Using the unnamed code at the r2SCAN level, the maximum atomic spin moments were worked out for 14 crystals that contain barium, as the table shows. All crystal structures had been relaxed beforehand using PBE. The mean atomic mass in the table was not a result of the calculations. It followed directly from the chemical formula.

```json
[
  {"crystal": "Ba2VAsO6 (P4/mmm)", "max. spin moment of an atom (μB)": 0.475, "mean atomic mass (u)": 50},
  {"crystal": "Ba2MoPbO6 (P4/mmm)", "max. spin moment of an atom (μB)": 0.481, "mean atomic mass (u)": 67},
  {"crystal": "BaHfTi2O6 (R32)", "max. spin moment of an atom (μB)": 0.605, "mean atomic mass (u)": 51},
  {"crystal": "Ba2MoGeO6 (P4/mmm)", "max. spin moment of an atom (μB)": 0.673, "mean atomic mass (u)": 54},
  {"crystal": "Ba2Ca2TiRuO8 (Amm2)", "max. spin moment of an atom (μB)": 1.081, "mean atomic mass (u)": 45},
  {"crystal": "BaSrTiRuO6 (P4/nmm)", "max. spin moment of an atom (μB)": 1.129, "mean atomic mass (u)": 47},
  {"crystal": "Ba2TiRuO6 (Fm-3m)", "max. spin moment of an atom (μB)": 1.138, "mean atomic mass (u)": 52},
  {"crystal": "KBa3Ru2O9 (P6_3/mmc)", "max. spin moment of an atom (μB)": 1.179, "mean atomic mass (u)": 53},
  {"crystal": "Ba3Ru2SnO9 (Cmmm)", "max. spin moment of an atom (μB)": 1.214, "mean atomic mass (u)": 58},
  {"crystal": "Ba2RuSnO6 (Fm-3m)", "max. spin moment of an atom (μB)": 1.215, "mean atomic mass (u)": 59},
  {"crystal": "Ba2YNi4O8 (Cmmm)", "max. spin moment of an atom (μB)": 1.280, "mean atomic mass (u)": 48},
  {"crystal": "Ba2CoH6O6 (P2_1/c)", "max. spin moment of an atom (μB)": 2.528, "mean atomic mass (u)": 29},
  {"crystal": "BaMnPbAs (Imm2)", "max. spin moment of an atom (μB)": 3.973, "mean atomic mass (u)": 119},
  {"crystal": "BaEu3O4 (Pm-3m)", "max. spin moment of an atom (μB)": 6.708, "mean atomic mass (u)": 82}
]
```

No clear link between the mean atomic mass and the maximum atomic spin moment emerged from these values. The largest maximum atomic spin moment belonged to BaEu3O4 (6.708 μB), the smallest to Ba2VAsO6 (0.475 μB).